Band gap, electronic permittivity and mean nearest-neighbour distance of crystals that contain selenium

For 6 crystals that contain selenium, we calculated the band gap, electronic permittivity and mean nearest-neighbour distance with PBEsol, using VASP. The results are collected in the table below.

| crystal | structure | band gap (eV) | electronic relative permittivity | mean nearest-neighbour distance (Å) |
|---|---|---|---|---|
| ZnBe3Se4 | R3m | 2.0 | 6.4 | 2.2426 |
| Y2SeO2 | I4/mmm | 2.1 | 6.3 | 2.4140 |
| Sc2AgAsSe2 | I-4m2 | 0.9 | 8.0 | 2.5788 |
| Sr4SeS3 | Pm-3m | 2.2 | 5.0 | 3.0184 |
| K8TeSe3 | Pm-3m | 2.1 | 3.4 | 3.3349 |
| Rb2Se | antifluorite | 1.8 | 3.4 | 3.4449 |

The largest mean nearest-neighbour distance belongs to Rb2Se, at 3.4449 Å. The smallest belongs to ZnBe3Se4, at 2.2426 Å. In most cases, the crystal with the larger mean nearest-neighbour distance has the lower electronic permittivity. An example that does not fit is Sc2AgAsSe2, whose mean nearest-neighbour distance (2.5788 Å) is larger than that of ZnBe3Se4 (2.2426 Å), although its electronic permittivity (8.0) is higher than that of ZnBe3Se4 (6.4).